## Calculated surface energy and density of states near the Fermi level of films that contain cobalt

Listed here are 9 films that contain cobalt with their surface energy and density of states near the Fermi level. The values were calculated with PBE, using the unnamed plane-wave code.

| crystal | crystal structure | film | surface energy (J/m²) | DOS within 0.2 eV of the Fermi level (states/eV per atom) |
|---|---|---|---|---|
| TiVCo2Si2(100) | Pmn2_1 | 3.6 Å | 2.48 | 1.119 |
| Co2Si(100) | Pnma | 7.3 Å | 2.30 | 1.119 |
| Co4NiRh2(100) | Imm2 | 5.2 Å | 2.25 | 1.288 |
| Ti3CoPd2Ge3(010) | Amm2 | 17.2 Å | 1.88 | 0.765 |
| Co2NiSi6(10-10) | P-3m1 | 13.2 Å | 1.82 | 0.382 |
| Al6CoNi3Ru2(010) | Cmmm | 18.7 Å | 1.79 | 0.428 |
| Al2CoCu(110) | P4/mmm | 12.2 Å | 1.54 | 0.458 |
| TiCo6Ge6(10-11) | P6/mmm | 3.8 Å | 1.42 | 1.112 |
| GaCoAgO3(100) | Pmn2_1 | 8.0 Å | 0.28 | 0.313 |

No crystal in the table exceeds the density of states near the Fermi level of Co4NiRh2(100), which is 1.288 states/eV per atom, and none falls below that of GaCoAgO3(100), which is 0.313 states/eV per atom. There is a general tendency for the density of states near the Fermi level to be higher in crystals with a higher surface energy. The tendency does not hold for Co2NiSi6(10-10) and TiCo6Ge6(10-11). With a surface energy of 1.82 J/m², Co2NiSi6(10-10) exceeds TiCo6Ge6(10-11) (1.42 J/m²), while its density of states near the Fermi level of 0.382 states/eV per atom is lower than the 1.112 states/eV per atom of TiCo6Ge6(10-11).